For 7 aluminium-doped crystals that contain antimony, the table gives the change in volume per atom and substitution energy that MACE-MPA-0 calculations in MACE yield.

<table>
<tr><th>crystal</th><th>crystal structure</th><th>defect</th><th>change in volume (%)</th><th>substitution energy (eV)</th></tr>
<tr><td>Ga2SbAs</td><td>P-4m2</td><td>Al-doped, cell of 32 atoms</td><td>-0.103</td><td>-0.146</td></tr>
<tr><td>Pt2Bi3Sb</td><td>R-3</td><td>Al-doped, cell of 24 atoms</td><td>-0.930</td><td>0.392</td></tr>
<tr><td>ZnSnSb2</td><td>I-42d</td><td>Al-doped, cell of 32 atoms</td><td>-0.961</td><td>-0.207</td></tr>
<tr><td>ZnSb2O4</td><td>P4_2/mbc</td><td>Al-doped, cell of 28 atoms</td><td>-1.243</td><td>-3.573</td></tr>
<tr><td>InSb</td><td>zinc blende</td><td>Al-doped, cell of 32 atoms</td><td>-1.277</td><td>-0.090</td></tr>
<tr><td>Ag6SnSb</td><td>Pmm2</td><td>Al-doped, cell of 32 atoms</td><td>-1.439</td><td>0.042</td></tr>
<tr><td>In4SbAsP2</td><td>R3m</td><td>Al-doped, cell of 32 atoms</td><td>-1.616</td><td>-0.321</td></tr>
</table>

The change in volume per atom ranges from -1.616 % for Al-doped In4SbAsP2 to -0.103 % for Al-doped Ga2SbAs. We find no clear pattern between the change in volume per atom and the substitution energy in these crystals.